# How crystals of two elements differ in minimum direct gap, minimum optical phonon frequency and formation energy

The table below lists the minimum direct gap, minimum optical phonon frequency and formation energy of 7 crystals of two elements, all calculated with r2SCAN in the unnamed plane-wave code.

| crystal | structure | minimum direct gap (eV) | min. optical phonon at Γ (cm⁻¹) | formation energy (eV/atom) |
|---|---|---|---|---|
| Si3Ge5 | R3m | 0.855 | 60 | 0.0123 |
| Ge3N4 | P6_3/m | 2.667 | 113 | -0.1636 |
| Rb3As | P6_3/mmc | 0.338 | 36 | -0.4089 |
| Li3N | ReO3 type | 2.008 | 265 | -0.4399 |
| GaN | P4_2/mnm | 2.349 | 81 | -0.5983 |
| CdF2 | fluorite | 4.306 | 224 | -2.4945 |
| BeO | P4_2/mnm | 8.117 | 188 | -2.9638 |

As a rule, the formation energy falls as the minimum direct gap rises in this table. Not every pair fits. With a minimum direct gap of 2.667 eV, Ge3N4 is ahead of Li3N at 2.008 eV, but its formation energy of -0.1636 eV/atom is higher than the -0.4399 eV/atom of Li3N.